Crystals with the Heusler structure: minimum optical phonon frequency, shear modulus and mean nearest-neighbour distance

For 7 crystals with the Heusler structure, the minimum optical phonon frequency, shear modulus and mean nearest-neighbour distance were computed with PBEsol, using VASP 6.6.1. The results are given in the table.

```
crystal  min. optical phonon at Γ (cm⁻¹)  shear modulus (GPa)  mean nearest-neighbour distance (Å)
BaMg2Tl                               70                 12.9                                 3.30
AlRu2W                               148                 57.7                                 2.63
MgAlAg2                               94                 35.3                                 2.78
VGaFe2                               217                133.3                                 2.44
CsNa2As                               62                  4.0                                 3.32
Li2CdGe                               94                 20.6                                 2.75
ZnNi2Pb                              114                 19.7                                 2.64
```

The shear modulus and the minimum optical phonon frequency tend to go together in this table: a higher shear modulus usually comes with a higher minimum optical phonon frequency. Compare MgAlAg2 with ZnNi2Pb. Although MgAlAg2 has the higher shear modulus (35.3 GPa versus 19.7 GPa), its minimum optical phonon frequency of 94 cm⁻¹ is lower than the 114 cm⁻¹ of ZnNi2Pb. The shear modulus ranges from 4.0 GPa for CsNa2As to 133.3 GPa for VGaFe2.